I calculated the work function and density of states near the Fermi level of 11 films with (110) faces with optB88-vdW, using CP2K 2026.2, and the values are collected in the table below. All structures had been relaxed with PBE first, and I used them as they were.

```
crystal,crystal structure,film,work function (eV),DOS within 0.2 eV of the Fermi level (states/eV per atom)
TiTaC2(110),P4/mmm,11.0 Å,4.057,0.33
W4Mo(110),C2/m,8.5 Å,4.619,0.78
LiGa2Ru(110),Heusler,6.4 Å,4.544,0.49
Hf2CuPt(110),P4/mmm,7.0 Å,4.287,1.09
MoSiGe(110),I4mm,9.3 Å,4.410,0.56
Ti3Mo4(110),C2/m,8.5 Å,4.532,1.27
Pt3Ir(110),P4/mmm,5.9 Å,5.888,1.60
LuPtBi(110),half-Heusler,11.8 Å,3.958,0.20
ZrN(110),rock salt,11.4 Å,3.144,0.43
Ti2CN(110),P4/mmm,10.7 Å,3.805,0.34
ZrTiSi4(110),F222,6.4 Å,4.180,0.53
```

Pt3Ir(110) comes out on top in work function at 5.888 eV, while ZrN(110) sits at the bottom with 3.144 eV. Where the work function is larger, the density of states near the Fermi level is mostly higher as well. One case that goes against this is LiGa2Ru(110) and Hf2CuPt(110): LiGa2Ru(110) has the larger work function of the two (4.544 eV against 4.287 eV), yet its density of states near the Fermi level of 0.49 states/eV per atom is lower than the 1.09 states/eV per atom of Hf2CuPt(110). Take LiGa2Ru(110) and Ti3Mo4(110): the work function hardly differs (4.544 eV against 4.532 eV), while the density of states near the Fermi level goes from 0.49 states/eV per atom to 1.27 states/eV per atom.